**Crystals that contain tellurium: elastic constant C13 and Poisson's ratio**

The table below lists the elastic constant C13 and Poisson's ratio of 13 crystals that contain tellurium, calculated with PET-MAD-S 1.6+D3(BJ) in UPET 0.3.1.

```
crystal,C13 (GPa),Poisson's ratio
W2Mo2TeSe7 (P3m1),7,0.23
Mo2TeSe2S (R3m),9,0.23
AsTeI (P3m1),9,0.24
WMoTe4 (P-6m2),10,0.25
Mo4Te3Se5 (P3m1),10,0.21
Ga4Te2SeS (P3m1),10,0.23
In2TeSe (P3m1),13,0.26
GeSnTe4 (I-4),19,0.25
ZnTe (R3m),27,0.29
MgHgTeSe (R3m),29,0.35
Mg2TeS (P3m1),31,0.33
AlAgHg2Te4 (I-42m),40,0.37
AlCuTeS (P-4),56,0.31
```

The highest Poisson's ratio in the table belongs to AlAgHg2Te4 (0.37), the lowest to Mo4Te3Se5 (0.21). There is a clear tendency in the table. Crystals whose elastic constant C13 is higher usually have a Poisson's ratio that is higher. One pair that goes against it is Mo4Te3Se5 (elastic constant C13 10 GPa, Poisson's ratio 0.21) and AsTeI (elastic constant C13 9 GPa, Poisson's ratio 0.24). Mo4Te3Se5 has the higher elastic constant C13, yet its Poisson's ratio is lower.